**Calculated densities of states near the Fermi level of crystals of space group Pmm2 that contain carbon**

For a first look at crystals of space group Pmm2 that contain carbon, the table shows the densities of states near the Fermi level of 6 of them, as calculated with LDA in GPAW. Keep in mind that the structures were first relaxed with rev-vdW-DF2, and only then were the values calculated with another method. The mean atomic mass is worked out from the formula, not from the calculations.

<table>
<tr><th>crystal</th><th>DOS within 0.2 eV of the Fermi level (states/eV per atom)</th><th>mean atomic mass (u)</th></tr>
<tr><td>GePb4C3</td><td>0.459</td><td>117.2</td></tr>
<tr><td>SiSnPbC</td><td>0.270</td><td>91.5</td></tr>
<tr><td>GeSn4C3</td><td>0.221</td><td>72.9</td></tr>
<tr><td>SiPbC2</td><td>0.309</td><td>64.8</td></tr>
<tr><td>Si4GeC3</td><td>0.116</td><td>27.6</td></tr>
<tr><td>SiC</td><td>0.171</td><td>20.0</td></tr>
</table>

As a general tendency, the mean atomic mass is higher where the density of states near the Fermi level is higher. SiPbC2 and SiSnPbC go against this. With 0.309 states/eV per atom, SiPbC2 has the higher density of states near the Fermi level (for SiSnPbC it is 0.270 states/eV per atom), but the mean atomic mass of SiPbC2, 64.8 u, is lower than that of SiSnPbC, 91.5 u. The 3 crystals that contain lead have a mean density of states near the Fermi level of 0.346 states/eV per atom. For the others, the mean is 0.169 states/eV per atom. The density of states near the Fermi level runs from 0.116 states/eV per atom for Si4GeC3 up to 0.459 states/eV per atom for GePb4C3.